## How crystals of space group R3 compare in band gaps

The band gaps shown for these 8 crystals of space group R3 are calculated values, obtained with LDA in GPAW. The structures themselves come from an earlier relaxation with PBEsol. The mean atomic mass is not a calculated result. It follows directly from the chemical formula. Band gaps calculated with LDA are usually smaller than measured ones.

| crystal | mean atomic mass (u) | band gap (eV) |
|---|---|---|
| CsCdN3O6 | 34.85 | 2.2 |
| ScAl3O6 | 22.19 | 5.1 |
| AlGa7As6P2 | 64.16 | 0.0 |
| ScIn3O6 | 48.54 | 2.1 |
| Ag6AsPS6 | 67.53 | 0.9 |
| Hf3Ge3N8 | 61.82 | 1.3 |
| Ag6BiPS6 | 77.11 | 0.9 |
| Ag6SbPS6 | 70.88 | 0.8 |

No other crystal in the table reaches the band gap of ScAl3O6, 5.1 eV, and none falls below that of AlGa7As6P2, 0.0 eV. A larger band gap generally goes with a lower mean atomic mass here, although individual crystals may not follow it. One pair that goes against it is Ag6BiPS6 and AlGa7As6P2. Although Ag6BiPS6 has the larger band gap, 0.9 eV compared with 0.0 eV, its mean atomic mass of 77.11 u is higher than the 64.16 u of AlGa7As6P2. No simple trend in band gap appears down the group: Ag6AsPS6 0.9 eV, Ag6SbPS6 0.8 eV, Ag6BiPS6 0.9 eV.